**Results for crystals of three elements: density, volume per atom and formation energy**

I ran r2SCAN calculations in VASP 6.6.1 for 18 crystals of three elements, and the table gives the resulting density, volume per atom and formation energy. The mean atomic mass was not a result of the calculations but followed from the formula.

<table>
<tr><th>crystal</th><th>structure</th><th>density (g/cm³)</th><th>volume per atom (Å³)</th><th>formation energy (eV/atom)</th><th>mean atomic mass (u)</th></tr>
<tr><td>SiGeO4</td><td>P2/c</td><td>5.4</td><td>8.4</td><td>-2.338</td><td>27.5</td></tr>
<tr><td>Li6WO6</td><td>R-3</td><td>4.2</td><td>9.8</td><td>-2.256</td><td>24.7</td></tr>
<tr><td>NiCN2</td><td>Cmcm</td><td>4.2</td><td>9.8</td><td>-0.012</td><td>24.7</td></tr>
<tr><td>WMo2N3</td><td>Cm</td><td>11.5</td><td>10.0</td><td>-0.436</td><td>69.6</td></tr>
<tr><td>NaAlF4</td><td>Cmcm</td><td>3.0</td><td>11.7</td><td>-3.643</td><td>21.0</td></tr>
<tr><td>ZrTaC2</td><td>P4/mmm</td><td>10.2</td><td>12.0</td><td>-0.902</td><td>74.0</td></tr>
<tr><td>GaAgO2</td><td>P6_3/mmc</td><td>7.2</td><td>12.0</td><td>-1.451</td><td>52.4</td></tr>
<tr><td>Al3Cu2Pt</td><td>P4/mmm</td><td>8.3</td><td>13.5</td><td>-0.481</td><td>67.2</td></tr>
<tr><td>ScRh3B</td><td>Pm-3m</td><td>8.8</td><td>13.7</td><td>-0.807</td><td>72.9</td></tr>
<tr><td>WSnO5</td><td>Pmm2</td><td>6.5</td><td>14.0</td><td>-1.902</td><td>54.6</td></tr>
<tr><td>TaHO2</td><td>P4/mmm</td><td>6.3</td><td>14.1</td><td>-1.980</td><td>53.5</td></tr>
<tr><td>NbCoSi</td><td>half-Heusler</td><td>6.8</td><td>14.6</td><td>-0.642</td><td>60.0</td></tr>
<tr><td>MgGeP2</td><td>R-3m</td><td>3.7</td><td>17.7</td><td>-0.102</td><td>39.7</td></tr>
<tr><td>Al3AsS3</td><td>R3m</td><td>3.0</td><td>20.0</td><td>-0.068</td><td>36.0</td></tr>
<tr><td>Y6SnPb</td><td>P4/mmm</td><td>6.2</td><td>28.7</td><td>-0.383</td><td>107.4</td></tr>
<tr><td>Ba2BrN</td><td>R-3m</td><td>5.2</td><td>29.3</td><td>-1.523</td><td>92.1</td></tr>
<tr><td>GeSnTe2</td><td>C2/m</td><td>6.3</td><td>29.7</td><td>-0.114</td><td>111.6</td></tr>
<tr><td>CdHg5Te6</td><td>P1</td><td>8.0</td><td>32.5</td><td>-0.208</td><td>156.7</td></tr>
</table>

In terms of volume per atom, CdHg5Te6 was at the top with 32.5 Å³ and SiGeO4 at the bottom with 8.4 Å³. There was a general tendency for a higher mean atomic mass to go with a larger volume per atom.

One exception was ZrTaC2: its mean atomic mass was higher than that of Al3AsS3 (74.0 u against 36.0 u), yet its volume per atom was smaller (12.0 Å³ against 20.0 Å³). WMo2N3 and MgGeP2 broke the trend as well: WMo2N3 had the higher mean atomic mass (69.6 u against 39.7 u), yet its volume per atom was smaller than that of MgGeP2 (10.0 Å³ against 17.7 Å³). I split the table into the 3 crystals that contain tin and the remainder. The mean volume per atom was 24.1 Å³ for the first group and 15.3 Å³ for the second.